Set: 15 films that contain niobium. Quantities: surface energy and mean nearest-neighbour distance. Source: PET-OMat-S calculations in UPET.

```
crystal         crystal structure    film  surface energy (J/m²)  mean nearest-neighbour distance (Å)
HfTa2NbC4(010)               C2/m   4.8 Å                    3.2                                2.184
Ta2NbP3(10-10)              P-62m  14.8 Å                    2.4                                2.518
ScNbC2(11-20)                R-3m   9.6 Å                    2.7                                2.139
Nb3MoCN2(100)                I4mm   8.7 Å                    1.3                                2.118
NbGe2(11-20)               P6_222  10.7 Å                    1.5                                2.663
TiNbSi2(100)                 Immm   5.4 Å                    1.9                                2.581
Nb6C5N(10-10)               P-31m   9.2 Å                    3.0                                2.143
TaNb2N3(010)                 Amm2   8.9 Å                    2.7                                2.157
NbRh(110)                  P4/mmm  10.0 Å                    2.3                                2.753
HfTiNbN3(110)                I4mm   4.4 Å                    1.1                                2.116
TaNbC(11-20)                 P3m1   6.3 Å                    3.1                                2.117
NbTe4(110)                 P4/mcc   9.4 Å                    0.1                                2.834
HfTi2NbN4(010)               C2/m   7.6 Å                    2.4                                2.059
TaNbO5(010)                    Cm   3.9 Å                    0.5                                1.873
NbP(110)                   I4_1md   8.2 Å                    2.1                                2.493
```

Of all entries, HfTa2NbC4(010) shows the highest surface energy, 3.2 J/m². At the other end is NbTe4(110), with 0.1 J/m². The mean nearest-neighbour distance and the surface energy show no clear relation in this table.